Values of formation energy and maximum atomic spin moment are given for 11 crystals of space group P2_1/m. All were obtained from PBE+U calculations performed with VASP.

```
crystal    formation energy (eV/atom)  max. spin moment of an atom (μB)
MgCoO2                         -2.145                              2.73
LiV3CuO7                       -2.175                              1.51
K2LaV2O7                       -2.728                              0.99
KV3O8                          -2.369                              0.00
RbV3O8                         -2.372                              0.00
CsV3O8                         -2.382                              0.00
Fe2As3O10                      -1.639                              4.09
FeReF7                         -2.429                              3.80
Li2Cr3O7                       -2.054                              2.25
Mn2As3O10                      -1.766                              4.34
GdIn4Ir                        -0.370                              6.93
```

The formation energy is highest for GdIn4Ir, at -0.370 eV/atom, and lowest for K2LaV2O7, at -2.728 eV/atom. Crystals with a larger maximum atomic spin moment generally have a higher formation energy as well. FeReF7 and LiV3CuO7 are one exception. FeReF7 has the larger maximum atomic spin moment of the two, 3.80 μB compared with 1.51 μB, while its formation energy, -2.429 eV/atom, is lower than that of LiV3CuO7, -2.175 eV/atom. Averaged over the 5 crystals that contain vanadium, the formation energy is -2.405 eV/atom. Over the other crystals it is -1.734 eV/atom.